Comparing point defects in crystals that contain antimony by change in volume per atom and distance to the site's neighbours

For 11 point defects in crystals that contain antimony, we calculated the change in volume per atom and distance to the site's neighbours with PBE, using ABINIT 10.8.3, and gathered the results in the table.

```
crystal	crystal structure	defect	change in volume (%)	mean distance to neighbours (Å)
AlSb	I-4m2	25% Sn, −1.5% biaxial strain in the (001) plane	5.09	2.902
InSb	wurtzite	25% Te	4.16	2.964
GaInSb2	P3m1	25% Te	3.44	2.824
In4SbAsP2	R3m	25% Sn	2.68	2.719
In2SbP	R3m	25% S	2.06	2.746
GaInSbP	P3m1	25% Si, −2.4% biaxial strain in the (0001) plane	1.23	2.507
GaSb	zinc blende	25% Si	0.50	2.682
Ga8Sb3As2P3	Pm	Sn-doped, cell of 32 atoms	-0.35	2.643
AlB2SbP2	P3m1	Si-doped, cell of 24 atoms	-3.52	2.056
Al3SbAs2	P3m1	16.7% Be	-4.39	2.381
In2SbAs	P3m1	25% Zn	-6.68	2.623
```

InSb with 25% Te has the largest distance to the site's neighbours in the table, at 2.964 Å, and Si-doped AlB2SbP2 the smallest, at 2.056 Å. The distance to the site's neighbours generally follows the change in volume per atom. Crystals with a larger change in volume per atom mostly show a larger distance to the site's neighbours, even if not all of them do.

GaInSbP with 25% Si and Sn-doped Ga8Sb3As2P3 go against this trend. GaInSbP with 25% Si has the larger change in volume per atom (1.23 % against -0.35 %), yet its distance to the site's neighbours is smaller, at 2.507 Å against 2.643 Å. On average, the distance to the site's neighbours is 2.446 Å for the 3 crystals that contain aluminium and 2.713 Å for the others.